### Computed values for crystals that contain sulfur: band gap, effective hole mass and effective electron mass

For 10 crystals that contain sulfur I ran mBJ calculations in VASP. The table shows the resulting band gap, effective hole mass and effective electron mass. The crystal structures come from a prior r2SCAN relaxation. I didn't compute the mean atomic mass. It is simply worked out from the formula.

\begin{tabular}{lrrrr}
\hline
crystal & band gap (eV) & hole mass (mₑ) & electron mass (mₑ) & mean atomic mass (u) \\
\hline
CdZnS2 (R3m) & 2.85 & 0.6 & 0.258 & 60.5 \\
MgZn2CdS4 (P3m1) & 3.19 & 0.8 & 0.295 & 49.5 \\
Mg4Ga2Ag2Se3S5 (P1) & 2.97 & 1.5 & 0.293 & 53.1 \\
GaInS2 (I222) & 0.60 & 0.6 & 0.377 & 62.2 \\
MnSO4 (Cmcm) & 4.03 & 1.7 & 1.856 & 25.2 \\
ZrZnCu2Se3S (P1) & 1.12 & 0.8 & 0.714 & 69.1 \\
Zn4CdS5 (P3m1) & 2.81 & 0.9 & 0.390 & 53.4 \\
CaWS4 (I4\_1/a) & 1.39 & 1.5 & 1.078 & 58.7 \\
Zn5SeS4 (I-4m2) & 3.40 & 0.6 & 0.253 & 53.4 \\
AgHgBiS3 (Cc) & 1.70 & 1.0 & 0.773 & 102.3 \\
\hline
\end{tabular}

The effective electron mass ranges from 0.253 mₑ for Zn5SeS4 up to 1.856 mₑ for MnSO4. Crystals with a larger effective hole mass mostly have a larger effective electron mass as well, though not in every case.

It doesn't hold for every pair. For Mg4Ga2Ag2Se3S5 I get an effective hole mass of 1.5 mₑ and an effective electron mass of 0.293 mₑ, for ZrZnCu2Se3S an effective hole mass of 0.8 mₑ and an effective electron mass of 0.714 mₑ, so Mg4Ga2Ag2Se3S5 has the larger effective hole mass but its effective electron mass is smaller. Taking only the 5 crystals that contain zinc, the average effective electron mass is 0.382 mₑ. The remaining crystals average 0.875 mₑ.